### Computed minimum optical phonon frequency, mean nearest-neighbour distance, density of states near the Fermi level and maximum zone-centre phonon frequency without LO shift for a set of crystals of space group P4/mmm that contain sulfur

For each of the 6 crystals of space group P4/mmm that contain sulfur below, the minimum optical phonon frequency, mean nearest-neighbour distance, density of states near the Fermi level and maximum zone-centre phonon frequency without LO shift were calculated with PBEsol, using the unnamed code.

| crystal | min. optical phonon at Γ (cm⁻¹) | mean nearest-neighbour distance (Å) | DOS within 0.2 eV of the Fermi level (states/eV per atom) | max. phonon at Γ, no LO shift (cm⁻¹) |
|---|---|---|---|---|
| CdPbSeS | −55 | 2.8436 | 0.2 | 172.55 |
| ZnPbSeS | −142 | 2.7502 | 0.2 | 226.72 |
| HgPbSeS | −31 | 2.8322 | 0.2 | 169.18 |
| HgPbTeS | −56 | 2.9140 | 0.4 | 121.27 |
| Y2NiSiS6 | −160 | 2.3857 | 0.4 | 429.03 |
| ZnHgTeS | −145 | 2.7276 | 0.3 | 229.49 |

On the whole, the mean nearest-neighbour distance tends to be smaller where the maximum zone-centre phonon frequency without LO shift is higher. CdPbSeS does not follow this pattern: its maximum zone-centre phonon frequency without LO shift is higher than that of HgPbSeS (172.55 cm⁻¹ against 169.18 cm⁻¹), yet its mean nearest-neighbour distance is larger (2.8436 Å against 2.8322 Å). Splitting the table, the 3 crystals that contain mercury give a mean maximum zone-centre phonon frequency without LO shift of 173.31 cm⁻¹, while the others give 276.10 cm⁻¹. For ZnPbSeS 226.72 cm⁻¹, CdPbSeS 172.55 cm⁻¹, HgPbSeS 169.18 cm⁻¹, which differ only in one element taken from successive rows of the same group, the maximum zone-centre phonon frequency without LO shift drops each time. Where a phonon frequency is shown with a minus sign, it is imaginary, and the structure cannot be regarded as stable in this form.